Computed elastic constant C13, maximum zone-centre phonon frequency without LO shift, elastic constant C44 and density for a set of crystals of three elements

For 14 crystals of three elements, the elastic constant C13, maximum zone-centre phonon frequency without LO shift, elastic constant C44 and density were computed with MACE-MPA-0. The program used was MACE. The table summarises the results.

| crystal | C13 (GPa) | max. phonon at Γ, no LO shift (cm⁻¹) | C44 (GPa) | density (g/cm³) |
|---|---|---|---|---|
| VCoP2 (P6_3/mmc) | 146.90 | 365.2 | 164.15 | 5.788 |
| Ti5SiC6 (P31m) | 83.26 | 614.1 | 121.73 | 3.980 |
| Zr5As3C2 (R-3m) | 114.44 | 504.8 | 114.86 | 6.821 |
| Al2RhMo (P4/mmm) | 124.10 | 274.9 | 99.51 | 7.485 |
| Co4IrSi10 (I4/mmm) | 163.42 | 368.3 | 92.33 | 5.828 |
| Ni2Pd2Rh3 (R3m) | 125.38 | 239.8 | 83.35 | 11.047 |
| Al3Cu2Pt (P4/mmm) | 121.44 | 330.3 | 77.38 | 8.132 |
| ScInO3 (R32) | 104.82 | 589.5 | 68.10 | 5.456 |
| Ti5SnN8 (R-3m) | 138.57 | 714.3 | 63.11 | 4.933 |
| Al5P4N (R3m) | 63.78 | 667.3 | 38.32 | 2.429 |
| Zr4CoAu (I422) | 94.18 | 208.4 | 27.71 | 8.571 |
| MgFeTe2 (P-4m2) | 34.53 | 246.1 | 18.52 | 4.440 |
| Tl3I2Br (P-6m2) | 10.65 | 118.8 | 8.28 | 6.035 |
| Mg2SbBr (R-3m) | 20.83 | 231.7 | 6.32 | 3.903 |

Among these crystals, the elastic constant C44 is highest for VCoP2 and lowest for Mg2SbBr, with values of 164.15 GPa and 6.32 GPa respectively. There is a general tendency for the elastic constant C13 to be higher where the elastic constant C44 is higher. Not every crystal fits this picture. For Ti5SiC6 the elastic constant C44 is 121.73 GPa, which is higher than the 63.11 GPa of Ti5SnN8, but for Ti5SnN8 the elastic constant C13 is 138.57 GPa, and that of Ti5SiC6, 83.26 GPa, is lower.